**Crystals that contain gallium compared by volumes per atom**

The 9 crystals that contain gallium in this table are compared by volumes per atom. The calculations used SevenNet-l3i5 and were run in SevenNet. The mean atomic mass is obtained from the formula alone and is not an outcome of the calculations.

\begin{tabular}{lrr}
\hline
crystal & mean atomic mass (u) & volume per atom (Å³) \\
\hline
AlGaBi2 (R3m) & 128.67 & 33.683 \\
Ga2SbP (Pmn2\_1) & 73.05 & 24.823 \\
Ga8Sb7As (F-43m) & 92.81 & 28.565 \\
V4GaS8 (F-43m) & 40.77 & 17.707 \\
Al2Ga2InSb5 (Cm) & 91.70 & 31.175 \\
YGaTl (P-62m) & 121.00 & 24.145 \\
Al2GaSb3 (P3m1) & 81.49 & 30.084 \\
LiGaSe2 (P-4m2) & 58.65 & 23.810 \\
GaIn4AsP4 (Cm) & 72.78 & 25.899 \\
\hline
\end{tabular}

AlGaBi2 has the largest volume per atom in the table (33.683 Å³). The smallest volume per atom is found for V4GaS8 (17.707 Å³). There is a general tendency for the volume per atom to be larger where the mean atomic mass is higher.

YGaTl and Al2GaSb3 run against this tendency. Although the mean atomic mass of YGaTl is higher, 121.00 u as against 81.49 u, its volume per atom (24.145 Å³) is smaller than that of Al2GaSb3 (30.084 Å³). The 3 crystals that contain aluminium have a mean volume per atom of 31.647 Å³. For the others the mean is 24.158 Å³.